The minimum direct gaps tabulated here were calculated for 10 crystals that contain titanium. The calculations used HSE06 and were run in VASP 6.6.1. The crystal structures were relaxed beforehand with r2SCAN+rVV10, a different method from the one used for the values here. The column for mean atomic mass follows from each formula alone and is independent of the calculations.

```
crystal             mean atomic mass (u)  minimum direct gap (eV)
HfTi2GeO8 (Pmm2)                    39.6                      3.9
Hf2TiS6 (P-31m)                     66.4                      2.0
TiPt2S6 (P-31m)                     70.0                      1.7
TiSn2S6 (P-31m)                     53.1                      1.2
TiS2 (P6_3mc)                       37.3                      1.2
TiSn2Se4S2 (P-3m1)                  73.9                      0.9
Ti2TeSe3 (P3m1)                     76.7                      0.8
ZrTiSe4 (P2/m)                      75.8                      0.7
Zr2TiSe4S2 (P-3m1)                  67.8                      0.5
Hf2TiSe4S2 (P-3m1)                  87.2                      0.5
```

Averaged over the 5 crystals that contain selenium, the minimum direct gap is 0.7 eV. For the remaining crystals the average is 2.0 eV. The mean atomic mass and the minimum direct gap broadly move in opposite directions: entries whose mean atomic mass is higher mostly have a minimum direct gap that is smaller. One departure from the trend involves Hf2TiS6 and TiS2. The mean atomic mass is 66.4 u for Hf2TiS6 and 37.3 u for TiS2, whereas the minimum direct gap is 2.0 eV and 1.2 eV respectively, so the minimum direct gap of Hf2TiS6 is larger despite its higher mean atomic mass.